### Calculated values of surface energy and band gap for a set of films that contain aluminium

This table collects 7 films that contain aluminium. Their surface energy and band gap were calculated with VASP 6.6.1 at the PBE level.

| crystal | crystal structure | film | surface energy (J/m²) | band gap (eV) |
|---|---|---|---|---|
| AlMo3(010) | Immm | 8.8 Å | 2.4 | 0.0 |
| Al4SiO8(001) | C2/m | 14.8 Å | 1.7 | 2.5 |
| TiAlCu2(110) | P4mm | 6.2 Å | 1.5 | 0.0 |
| AlInO3(001) | C2/m | 5.9 Å | 1.2 | 1.0 |
| KLaAl8(010) | C2/m | 8.9 Å | 0.8 | 0.0 |
| AlIn2SbAs2(11-20) | P3m1 | 6.6 Å | 0.4 | 0.5 |
| NaAlAsI(110) | Fmmm | 14.7 Å | 0.2 | 0.6 |

We see no clear connection between surface energy and band gap across these crystals.